Computed mean nearest-neighbour distance and effective hole mass for crystals of three elements

We calculated the mean nearest-neighbour distance and effective hole mass of 8 crystals of three elements with r2SCAN, using GPAW. The results are given in the table. The mean atomic mass follows directly from the formula and was not calculated.

| crystal | structure | mean atomic mass (u) | mean nearest-neighbour distance (Å) | hole mass (mₑ) |
|---|---|---|---|---|
| GaInS2 | I222 | 62 | 2.55 | 0.5 |
| BaZrO3 | cubic perovskite | 55 | 2.28 | 1.2 |
| Be4TeSe3 | P-43m | 50 | 2.28 | 0.3 |
| Cu4ICl3 | P-43m | 61 | 2.38 | 0.9 |
| MnGeO3 | R3c | 35 | 1.92 | 2.7 |
| SrMgTe2 | P4/mmm | 92 | 3.20 | 0.3 |
| Si3SnC2 | P321 | 38 | 1.92 | 0.3 |
| NaLiH2 | P4/mmm | 8 | 2.23 | 0.7 |

The mean nearest-neighbour distance tends to be larger in crystals whose mean atomic mass is higher. Si3SnC2 and NaLiH2 go against this tendency. The mean atomic mass of Si3SnC2 is higher (38 u against 8 u), yet its mean nearest-neighbour distance is smaller (1.92 Å against 2.23 Å).